Point defects in crystals that contain aluminium: calculated maximum atomic spin moment and maximum gap near the Fermi level

The following table reports the maximum atomic spin moment and maximum gap near the Fermi level of 10 point defects in crystals that contain aluminium. All values were computed at the PBE level with VASP.

| crystal | crystal structure | defect | max. spin moment of an atom (μB) | max. gap near the Fermi level (eV) |
|---|---|---|---|---|
| AlGaIn2O6 | R3 | Cd-doped, cell of 40 atoms | 0.1 | 1.50 |
| AlGaO3 | R-3 | 12.5% Zn | 0.1 | 3.32 |
| CsAlO2 | Fd-3m | Zn-doped, cell of 32 atoms | 0.1 | 4.00 |
| Al2O3 | C2/m | H interstitial, cell of 31 atoms | 0.2 | 1.58 |
| Al3As2P | Imm2 | As vacancy, cell of 29 atoms | 0.1 | 0.77 |
| CaAlF5 | C2/c | Pb-doped, cell of 28 atoms | 0.3 | 4.53 |
| AlInO3 | Imma | 16.7% N | 0.5 | 0.65 |
| Al2Ga2SnO8 | C2/m | 6.25% P | 0.4 | 0.81 |
| GaAlN2 | Pmc2_1 | N vacancy (site 1 of 2), cell of 31 atoms | 0.2 | 2.17 |
| Al5GaAsP5 | Pmm2 | P-on-Al antisite (next to 1 As and 3 P), cell of 24 atoms | 0.0 | 0.52 |

No clear relation between the maximum atomic spin moment and the maximum gap near the Fermi level is apparent in these data. The maximum atomic spin moment ranges from 0.0 μB for the P-on-Al antisite in Al5GaAsP5 to 0.5 μB for AlInO3 with 16.7% N.